**Crystals of three elements: effective hole mass and minimum direct gap**

The data set contains 6 crystals of three elements. For each, the effective hole mass and minimum direct gap were calculated with PBE+D3(BJ), using SIESTA. Before the present calculations, each structure was relaxed with r2SCAN+D3(BJ).

\begin{tabular}{lrrr}
\hline
crystal & structure & hole mass (mₑ) & minimum direct gap (eV) \\
\hline
In8Se5S3 & Cm & 0.211 & 0.642 \\
MgSn5O6 & P4mm & 1.436 & 1.409 \\
Ga8Se5S3 & Cm & 0.352 & 1.317 \\
Al8Se5S3 & Cm & 0.561 & 1.419 \\
Al3Ga5Se8 & P3m1 & 0.370 & 1.383 \\
In4Se3S & Cm & 0.188 & 0.558 \\
\hline
\end{tabular}

Crystals with a larger effective hole mass tend to have a larger minimum direct gap as well, although the relation is not strict. One case that departs from this is MgSn5O6, whose effective hole mass of 1.436 mₑ exceeds the 0.561 mₑ of Al8Se5S3, while its minimum direct gap of 1.409 eV is smaller than the 1.419 eV of Al8Se5S3. Of the crystals listed, MgSn5O6 has the largest effective hole mass (1.436 mₑ) and In4Se3S the smallest (0.188 mₑ).